**Results for crystals that contain gold: Fermi velocity and density of states near the Fermi level**

In VASP, we ran r2SCAN+rVV10 calculations on 6 crystals that contain gold. The table holds the resulting Fermi velocity and density of states near the Fermi level. For the structure relaxation, PBE+D3(BJ) was used, which is not the method behind the values shown here. The mean atomic mass follows from the formula of each crystal, so it is not a calculated result.

```
crystal           mean atomic mass (u)  mean Fermi velocity (×10⁵ m/s)  DOS within 0.2 eV of the Fermi level (states/eV per atom)
AlAuBrN (R3m)                    79.47                             3.0                                                        0.4
InAuO2 (P3m1)                    85.95                             1.1                                                        0.5
AuSe (wurtzite)                 137.97                             5.0                                                        0.7
AuSe (C2/m)                     137.97                             5.1                                                        0.2
AuSe (NiAs type)                137.97                             5.4                                                        0.6
AuSe (rock salt)                137.97                            11.0                                                        0.4
```

The highest Fermi velocity in the table belongs to AuSe (rock salt) and the lowest Fermi velocity to InAuO2. As a tendency, a crystal with a higher mean atomic mass also has a higher Fermi velocity. One exception is InAuO2, whose mean atomic mass of 85.95 u is higher than the 79.47 u of AlAuBrN, whilst its Fermi velocity, 1.1 ×10⁵ m/s, is lower than 3.0 ×10⁵ m/s.